Computed substitution energy and distance to the site's neighbours for point defects in crystals that contain gallium

For 10 point defects in crystals that contain gallium, the table gives the substitution energy and distance to the site's neighbours. These are calculated values, obtained with PBE+D3(BJ) in GPAW 26.7.0.

```
crystal      crystal structure                      defect  substitution energy (eV)  mean distance to neighbours (Å)
GaInSeS                    R3m   I-doped, cell of 28 atoms                       1.3                           2.8286
Ga4TeSe2S                 P3m1  Pb-doped, cell of 32 atoms                       1.5                           2.7595
GaInSe2                    R3m  Hg-doped, cell of 28 atoms                       1.0                           2.7254
GaSe                       R3m  Bi-doped, cell of 28 atoms                       2.0                           2.6771
Ga3InTe2Se2               P3m1  Hg-doped, cell of 32 atoms                       0.8                           2.6746
Ga4TeSe3                  P3m1  Sb-doped, cell of 32 atoms                       1.1                           2.6550
GaInTeSe                  P3m1  Sb-doped, cell of 32 atoms                       1.1                           2.6284
Ga2TeSe                  P-6m2  Sb-doped, cell of 32 atoms                       1.2                           2.6172
Ga8Se5S3                    Cm  Cl-doped, cell of 32 atoms                       0.9                           2.5961
Ga4Se3S                   P3m1  As-doped, cell of 32 atoms                       1.6                           2.4131
```

The distance to the site's neighbours spans from 2.4131 Å for As-doped Ga4Se3S to 2.8286 Å for I-doped GaInSeS. In this table there is no clear relation between the substitution energy and the distance to the site's neighbours.